# Gap between filled and empty levels and maximum atomic spin moment in point defects in crystals that contain sulfur

For 14 point defects in crystals that contain sulfur I give here the gap between filled and empty levels and maximum atomic spin moment. The values come from my own calculations with HSE06, run in VASP 6.6.1. The structures used here had been relaxed beforehand with PBEsol, not with the method of the calculations themselves.

| crystal | crystal structure | defect | gap between filled and empty levels (eV) | max. spin moment of an atom (μB) |
|---|---|---|---|---|
| FeS2 | Pa-3 | 12.5% P | 0.000 | 0.39 |
| GaIn5S6 | – | Ge-doped, sheet, cell of 36 atoms | 0.198 | 0.12 |
| MgZnS2 | P-4m2 | Zn vacancy, +1.5% biaxial strain in the (001) plane, cell of 31 atoms | 0.000 | 0.26 |
| HfS2 | – | S vacancy, sheet, cell of 35 atoms | 0.156 | 0.00 |
| GeSb2Te3S | – | Sb-on-S antisite, sheet, cell of 28 atoms | 0.000 | 0.12 |
| MoTeS | – | 8.33% P, sheet | 0.716 | 0.18 |
| ZnS | P6_3mc | 12.5% N | 0.000 | 0.59 |
| Mo2TeSeS2 | – | 25% Fe, sheet | 0.222 | 3.04 |
| Sb2S3 | – | Sn-doped, sheet, cell of 30 atoms | 0.646 | 0.26 |
| AlGaS3 | R-3 | 12.5% Si | 0.186 | 0.20 |
| CsMo3S3 | P6_3/m | Sb-doped, cell of 28 atoms | 0.583 | 0.27 |
| Sc2SO2 | P6_3/mmc | 25% Ti | 0.000 | 0.85 |
| SnS2 | – | P-doped, sheet, cell of 36 atoms | 1.244 | 0.32 |
| Li3BS3 | Pnma | Be-doped, cell of 28 atoms | 0.035 | 0.19 |

The maximum atomic spin moment ranges from 0.00 μB for the S vacancy in HfS2 to 3.04 μB for Mo2TeSeS2 with 25% Fe. I find no clear connection between maximum atomic spin moment and gap between filled and empty levels among these crystals. Averaged over the 3 crystals that contain molybdenum, the maximum atomic spin moment comes to 1.16 μB, against 0.30 μB for the rest.